**Crystals that contain vanadium: Poisson's ratio, shear modulus, maximum zone-centre phonon frequency without LO shift and volume per atom**

Here are the Poisson's ratio, shear modulus, maximum zone-centre phonon frequency without LO shift and volume per atom of 7 crystals that contain vanadium, as obtained from PET-OMat-S calculations with UPET.

| crystal | structure | Poisson's ratio | shear modulus (GPa) | max. phonon at Γ, no LO shift (cm⁻¹) | volume per atom (Å³) |
|---|---|---|---|---|---|
| VWCN | P2/m | 0.2835 | 171 | 795.11 | 9.6 |
| VW2N3 | Amm2 | 0.2907 | 176 | 610.19 | 9.8 |
| Nb3V2N5 | C2/m | 0.4045 | 55 | 576.89 | 10.2 |
| VMo3N2 | C2/m | 0.3052 | 122 | 645.36 | 11.9 |
| Ti2V2PdSi3 | Pm | 0.3312 | 58 | 418.50 | 14.7 |
| VTlC2 | R3m | 0.3303 | 44 | 820.93 | 14.8 |
| V2Zn5In | C222 | 0.4067 | 15 | 220.88 | 15.9 |

The maximum zone-centre phonon frequency without LO shift and the Poisson's ratio tend to move in opposite directions in this table. An exception to this is VTlC2 compared with VW2N3. Its maximum zone-centre phonon frequency without LO shift is higher (820.93 cm⁻¹ against 610.19 cm⁻¹), and still its Poisson's ratio (0.3303) is higher than that of VW2N3 (0.2907). Of all entries, VTlC2 has the highest maximum zone-centre phonon frequency without LO shift (820.93 cm⁻¹), while the maximum zone-centre phonon frequency without LO shift of V2Zn5In is lowest (220.88 cm⁻¹).